## Exercise on point defects in crystals that contain nitrogen: maximum shift of a host atom and outward shift of the neighbours

We start from 13 point defects in crystals that contain nitrogen. For each of them the table gives the maximum shift of a host atom and outward shift of the neighbours, calculated at the SevenNet-0 level with SevenNet 0.13.0.

| crystal | crystal structure | defect | max. shift of a host atom (Å) | mean outward shift of neighbours (Å) |
|---|---|---|---|---|
| Si2GeSn3N8 | Pm | Si vacancy (site 2 of 2), cell of 27 atoms | 0.48 | 0.2 |
| Si3GeSn2N8 | Pm | Ge-on-Sn antisite (site 1 of 2), cell of 28 atoms | 0.21 | −0.2 |
| ScInCo6N2 | P4/mmm | N vacancy, cell of 39 atoms | 0.19 | 0.0 |
| Si3N4 | P6_3/m | N vacancy (site 2 of 2), cell of 27 atoms | 0.17 | −0.1 |
| Ge3N4 | P31c | N vacancy (site 3 of 4), cell of 27 atoms | 0.16 | −0.2 |
| AlGaIn2N4 | P3m1 | Ga-on-In antisite (site 2 of 2), cell of 32 atoms | 0.16 | −0.1 |
| AlN | zinc blende | Al vacancy, cell of 31 atoms | 0.13 | 0.1 |
| Nb2V2CN3 | Imm2 | Nb-on-V antisite, cell of 32 atoms | 0.10 | 0.1 |
| TiN | rock salt | N vacancy, cell of 31 atoms | 0.09 | 0.1 |
| NbVN2 | Pmma | Nb-on-V antisite, cell of 32 atoms | 0.07 | 0.0 |
| TaNbCN | R3m | Ta-on-Nb antisite, cell of 28 atoms | 0.06 | 0.0 |
| Al2GaN3 | Cm | N vacancy (site 4 of 6), cell of 23 atoms | 0.04 | 0.0 |
| Ta5NbN6 | Pm | Nb-on-Ta antisite (site 3 of 5), cell of 24 atoms | 0.03 | 0.0 |

The maximum shift of a host atom is largest for the Si vacancy in Si2GeSn3N8, at 0.48 Å, and smallest for the Nb-on-Ta antisite in Ta5NbN6, at 0.03 Å. The outward shift of the neighbours does not follow the maximum shift of a host atom in any recognisable way in this set. Averaged over the 3 crystals that contain silicon, the maximum shift of a host atom is 0.29 Å. For the remaining crystals the average is 0.10 Å.